Below are 14 films with (11-20) faces. For each one, UPET 0.3.1 calculations at the PET-OMat-S level give the surface energy and mean nearest-neighbour distance shown.

```
crystal         crystal structure    film  surface energy (J/m²)  mean nearest-neighbour distance (Å)
SiC(11-20)                   P3m1   6.2 Å                  2.620                               1.7199
BN(11-20)                wurtzite  11.5 Å                  2.264                               1.5216
CoCu(11-20)                  R-3m   6.2 Å                  2.021                               2.3947
GaAlN2(11-20)                P3m1   9.4 Å                  1.953                               1.8761
MgGeN2(11-20)                R-3m   8.9 Å                  1.833                               1.9690
ZnCo(11-20)               WC type   3.8 Å                  1.497                               2.4039
TiAlCu(11-20)                P3m1   4.2 Å                  1.462                               2.5383
GaIn2N3(11-20)               P3m1   5.1 Å                  1.319                               2.0025
GaIr2Pb(11-20)              P-6m2   3.9 Å                  0.835                               2.5418
NaCrS2(11-20)                R-3m   5.3 Å                  0.729                               2.4296
Bi(11-20)                    R-3m  11.5 Å                  0.540                               3.0180
InAgSe2(11-20)               R-3m   5.9 Å                  0.478                               2.7140
Ga2SbAs(11-20)                R3m   4.2 Å                  0.370                               2.4923
GaInS3(11-20)                 R3c  12.9 Å                 -0.093                               2.3154
```

As the surface energy rises, the mean nearest-neighbour distance tends to fall. TiAlCu(11-20) and GaInS3(11-20) go against the tendency. The surface energy of TiAlCu(11-20) is higher (1.462 J/m², compared with -0.093 J/m²), and still its mean nearest-neighbour distance is larger: 2.5383 Å compared with 2.3154 Å. If you average the surface energy over the 3 crystals that contain indium, you get 0.568 J/m². For the remaining crystals you get 1.466 J/m².